### Band gaps in crystals that contain tellurium from calculations

I calculated the band gaps of 13 crystals that contain tellurium with HSE06@PBE. The program used was GPAW 26.7.0. The results are collected in the table. A relaxation with r2SCAN was done first. The calculations here use the resulting structures. The calculations did not produce the mean atomic mass. It was worked out from the formula.

```
crystal          structure  band gap (eV)  mean atomic mass (u)
GePbSb2TeSe4            Cm          0.435                107.43
Cs2Te3              Cmc2_1          1.089                129.72
Cd6Te3SeS2              Cm          1.171                100.03
ZnPbTeSe              P3m1          1.177                119.79
Cd6TeSe2S3              Cm          1.205                 88.02
Mg6SiTe2C            Fm-3m          1.327                 44.11
Mg2Zn2Cd4Te5Se3         Pm          1.443                 94.00
NaLaTe2               R-3m          2.079                104.27
Zn2BeTeS2             Imm2          2.225                 55.25
Mg2TeS                P3m1          2.315                 52.07
Mg5ZnTeSe3S2            Pm          2.340                 51.29
Mg3Te2Se              Imm2          2.913                 67.85
Ca2WTeO8               I-4          4.791                 43.30
```

Most crystals with a higher mean atomic mass show a smaller band gap. This does not have to hold for every pair. One exception can be seen when Mg3Te2Se is compared with Mg6SiTe2C. Mg3Te2Se has the higher mean atomic mass, 67.85 u against 44.11 u. But its band gap is larger, 2.913 eV against 1.327 eV. Mg6SiTe2C and Ca2WTeO8 have nearly the same mean atomic mass, 44.11 u and 43.30 u. Their band gap, however, is clearly different: 1.327 eV against 4.791 eV.